Calculated bulk modulus, shear modulus and volume per atom of crystals that contain tantalum

Using the unnamed code with PBE, I obtained bulk modulus, shear modulus and volume per atom for 9 crystals that contain tantalum. These are listed in the table. As is usual for PBE, the volumes are expected to be slightly larger than measured and the densities slightly lower.

```
crystal               bulk modulus (GPa)  shear modulus (GPa)  volume per atom (Å³)
LaYTa2O8 (C2)                     132.54                57.53                  13.3
Ti3Ta3Cu2Ru4 (P-3m1)              208.21                67.35                  15.2
TaVW2 (P2/m)                      243.85                74.89                  15.9
TaRuO4 (Cmmm)                     228.79                75.80                  11.5
YTaO4 (P2_1)                      157.02                80.37                  12.2
TaPO4 (Cmcm)                      136.44                83.70                  11.3
Ta2WN3 (P-62m)                    314.10               136.40                  11.4
TaCo2Ir (P4/mmm)                  270.64               153.07                  13.1
TaNb2N3 (P-6m2)                   321.38               222.14                  10.9
```

As a rule, the shear modulus is lower where the volume per atom is larger, though not in every case. This does not hold for TaVW2 and LaYTa2O8. Although TaVW2 has the larger volume per atom (15.9 Å³ against 13.3 Å³), its shear modulus of 74.89 GPa is higher than that of LaYTa2O8, 57.53 GPa. I find the largest volume per atom for TaVW2 (15.9 Å³) and the smallest for TaNb2N3 (10.9 Å³).